# Computed minimum direct gap and volume per atom for crystals that contain bismuth

For 14 crystals that contain bismuth I calculated minimum direct gap and volume per atom with PBE. The runs were done in VASP, and the results are in the table.

```json
[
  {"crystal": "YbMg2Bi2", "structure": "P-3m1", "minimum direct gap (eV)": 0.356, "volume per atom (Å³)": 30.135},
  {"crystal": "Cd4Bi6ICl", "structure": "C2", "minimum direct gap (eV)": 0.487, "volume per atom (Å³)": 37.296},
  {"crystal": "BiSbSe3", "structure": "Pmc2_1", "minimum direct gap (eV)": 0.786, "volume per atom (Å³)": 30.158},
  {"crystal": "V3Bi3N8", "structure": "Pm", "minimum direct gap (eV)": 0.786, "volume per atom (Å³)": 17.480},
  {"crystal": "Ca4BiPO", "structure": "I4mm", "minimum direct gap (eV)": 1.213, "volume per atom (Å³)": 24.838},
  {"crystal": "KBiTe2", "structure": "R-3m", "minimum direct gap (eV)": 1.220, "volume per atom (Å³)": 38.056},
  {"crystal": "BiSbO4", "structure": "Cmmm", "minimum direct gap (eV)": 1.828, "volume per atom (Å³)": 14.752},
  {"crystal": "LuBiO3", "structure": "P3m1", "minimum direct gap (eV)": 1.975, "volume per atom (Å³)": 14.274},
  {"crystal": "CsNb2BiO7", "structure": "P4/mmm", "minimum direct gap (eV)": 2.078, "volume per atom (Å³)": 16.052},
  {"crystal": "KScTaBiO6", "structure": "P4mm", "minimum direct gap (eV)": 2.084, "volume per atom (Å³)": 16.195},
  {"crystal": "ScBi3O6", "structure": "R3", "minimum direct gap (eV)": 2.385, "volume per atom (Å³)": 15.703},
  {"crystal": "Ba2TaBiO6", "structure": "C2/m", "minimum direct gap (eV)": 2.602, "volume per atom (Å³)": 16.246},
  {"crystal": "TaBiO4", "structure": "I4_1/amd", "minimum direct gap (eV)": 3.430, "volume per atom (Å³)": 16.189},
  {"crystal": "KHf2BiO6", "structure": "Amm2", "minimum direct gap (eV)": 3.828, "volume per atom (Å³)": 14.402}
]
```

Of all entries, KBiTe2 has the largest volume per atom, at 38.056 Å³. LuBiO3 has the smallest, at 14.274 Å³. Sorting by volume per atom roughly reverses the order by minimum direct gap, with a larger volume per atom usually meaning a smaller minimum direct gap. Compare Ba2TaBiO6 with BiSbO4: volume per atom 16.246 Å³ against 14.752 Å³, so Ba2TaBiO6 has the larger volume per atom. Its minimum direct gap, 2.602 eV, is still larger than the 1.828 eV of BiSbO4. Mean volume per atom: 16.517 Å³ for the 9 crystals that contain oxygen, 30.625 Å³ for the remaining ones. LuBiO3 and KHf2BiO6 have nearly the same volume per atom (14.274 Å³ and 14.402 Å³) but clearly different minimum direct gap (1.975 eV and 3.828 eV).